Substitution energy and distance to the site's neighbours of point defects in crystals that contain zirconium

Calculations with MACE-MPA-0 in MACE give the substitution energy and distance to the site's neighbours shown here. The set holds 9 point defects in crystals that contain zirconium.

| crystal | crystal structure | defect | substitution energy (eV) | mean distance to neighbours (Å) |
|---|---|---|---|---|
| ZrNbO4 | P-4m2 | Sc-doped, −2.4% biaxial strain in the (001) plane, cell of 24 atoms | −4.80 | 2.2281 |
| ZrN | NiAs type | O-doped, cell of 36 atoms | −1.76 | 2.3641 |
| Zr2Hf2CN3 | R-3m | O-doped, cell of 32 atoms | −1.53 | 2.3691 |
| ZrHf3Nb2N6 | P3m1 | O-doped, cell of 36 atoms | −1.29 | 2.3749 |
| ZrHf2CN2 | P3m1 | Ti-doped, cell of 24 atoms | 0.45 | 2.2567 |
| ZrHfTi2Si8 | Cm | V-doped, cell of 24 atoms | 1.07 | 2.6573 |
| CaZrS3 | Pnma | P-doped, cell of 40 atoms | 1.97 | 2.5552 |
| Ba2ZrNbO6 | P4/mmm | Ag-doped, cell of 40 atoms | 4.35 | 3.0361 |
| ZrCo2Si2 | I4/mmm | Bi-doped, cell of 25 atoms | 4.43 | 3.0112 |

At the top of the range is Bi-doped ZrCo2Si2, with the highest substitution energy: 4.43 eV. At the bottom is Sc-doped ZrNbO4, with −4.80 eV. In most cases, the substitution energy is higher when the distance to the site's neighbours is larger. This is a tendency, not a law. Not every crystal fits. O-doped Zr2Hf2CN3 has a larger distance to the site's neighbours than Ti-doped ZrHf2CN2 (2.3691 Å against 2.2567 Å), but a lower substitution energy (−1.53 eV against 0.45 eV). Each defect is neutral. The energies count atoms as exchanged with the pure elements.